### Densities of crystals of space group Pm-3m

The densities shown here were calculated for 14 crystals of space group Pm-3m with the unnamed code at the PBE level. Mean atomic masses are taken from the formulas, not from the calculations.

```
crystal  mean atomic mass (u)  density (g/cm³)
TiH6                     7.70              2.6
Mg3ZrN3                 29.45              3.8
MgTeF6                  33.24              4.7
Ga3O2                   48.23              4.7
KSi4I3                  66.52              3.6
Hf3AlN4                 77.31             11.3
TiTa3N4                 80.84             12.8
La3B2                   87.67              5.3
As5Te3                  94.68              6.3
Cd                     112.41              6.9
Ru3Sb5                 114.00              8.7
Ir3Ru4                 140.13             13.0
Ba3PdOs                141.73              6.0
Lu4Pd                  161.26              8.8
```

For most crystals, the higher the mean atomic mass, the higher the density. The trend does not always hold. Ba3PdOs has a higher mean atomic mass than TiTa3N4 (141.73 u against 80.84 u), yet its density is lower: 6.0 g/cm³ compared with 12.8 g/cm³. Volume per atom explains why Ba3PdOs is less dense than TiTa3N4 despite its heavier atoms: 39.5 Å³ for Ba3PdOs against 10.5 Å³ for TiTa3N4. Density equals mean atomic mass over volume per atom, so the volume difference decides the comparison. With PBE, calculated volumes typically come out slightly large, and the densities correspondingly slightly low.